Table of work function, surface energy and density of states near the Fermi level for films with (001) faces

Listed here are work function, surface energy and density of states near the Fermi level for 15 films with (001) faces. They were obtained from calculations with VASP at the PBE level.

\begin{tabular}{lrrrrr}
\hline
crystal & crystal structure & film & work function (eV) & surface energy (J/m²) & DOS within 0.2 eV of the Fermi level (states/eV per atom) \\
\hline
Pd2SiGe(001) & P2\_1 & 16.1 Å & 4.6 & 0.72 & 0.3 \\
Sc2AlAs3(001) & Immm & 17.2 Å & 4.1 & 1.08 & 0.2 \\
Mg2Zn(001) & C2/c & 10.0 Å & 3.8 & 0.56 & 0.3 \\
Tc(001) & fcc & 7.7 Å & 4.4 & 2.99 & 1.3 \\
HfTi4N5(001) & Immm & 22.9 Å & 3.0 & 2.59 & 0.4 \\
AgAu4(001) & Immm & 7.4 Å & 5.0 & 0.86 & 0.3 \\
RuO2(001) & rutile & 7.8 Å & 4.4 & 1.69 & 0.5 \\
NiRuSiGe(001) & P2\_1/m & 19.4 Å & 4.5 & 1.46 & 0.4 \\
Fe4Co(001) & I4/mmm & 14.3 Å & 3.9 & 2.62 & 1.0 \\
TiPd(001) & Pmma & 9.8 Å & 3.9 & 1.69 & 1.2 \\
Cu2Rh(001) & I4/mmm & 21.8 Å & 4.5 & 1.53 & 1.1 \\
CoCu2(001) & I4/mmm & 11.2 Å & 4.5 & 1.51 & 0.9 \\
PtSi(001) & Pnma & 6.0 Å & 4.7 & 1.40 & 0.5 \\
Fe2Co3(001) & I4/mmm & 14.2 Å & 4.1 & 2.34 & 0.7 \\
ScP(001) & rock salt & 10.6 Å & 4.4 & 0.74 & 0.1 \\
\hline
\end{tabular}

The highest surface energy in the table belongs to Tc(001) (2.99 J/m²), the lowest to Mg2Zn(001) (0.56 J/m²). Crystals with a higher density of states near the Fermi level tend to have a higher surface energy as well, though not in every case. A counterexample is CoCu2(001) against HfTi4N5(001): its density of states near the Fermi level is higher (0.9 states/eV per atom against 0.4 states/eV per atom), but its surface energy of 1.51 J/m² is lower than the 2.59 J/m² of HfTi4N5(001).